## Band gaps of crystals of space group P-43m

Here are 13 crystals of space group P-43m together with their band gaps. These values are calculated, not measured: the method is HSE06, and the program is the unnamed code. The structures used here were relaxed beforehand with PBE. The mean atomic mass listed here follows from the formula and does not depend on the calculations.

| crystal | mean atomic mass (u) | band gap (eV) |
|---|---|---|
| Hg4TeSe3 | 145.9 | 0.00 |
| GaAl3N4 | 25.8 | 4.60 |
| Y3GaN4 | 49.1 | 1.48 |
| Cd3HgTe4 | 131.0 | 0.99 |
| VCu3S4 | 46.2 | 2.06 |
| TaCu3S4 | 62.5 | 2.98 |
| Ge5C3 | 49.9 | 0.00 |
| GaSb3N4 | 61.4 | 0.00 |
| CdHg3Te4 | 153.1 | 0.20 |
| NbCu3S4 | 51.5 | 2.68 |
| Sc3GaN4 | 32.6 | 3.23 |
| NbAu3Se4 | 125.0 | 1.25 |
| GeC7 | 19.6 | 3.40 |

A simple case is VCu3S4 2.06 eV, NbCu3S4 2.68 eV, TaCu3S4 2.98 eV. Moving down the group, the band gap increases at every step. In most rows, the mean atomic mass is lower when the band gap is larger. This is a tendency rather than a strict rule. A departure from this is found for NbAu3Se4 and Ge5C3. Although the band gap of NbAu3Se4 is larger (1.25 eV versus 0.00 eV), its mean atomic mass is higher (125.0 u versus 49.9 u). A further exception is found with Cd3HgTe4 and GaSb3N4. Of the two, Cd3HgTe4 has the larger band gap, 0.99 eV compared with 0.00 eV for GaSb3N4, but its mean atomic mass is higher, at 131.0 u against 61.4 u. The 3 crystals that contain tellurium have a mean band gap of 0.40 eV. For the others, the mean is 2.17 eV.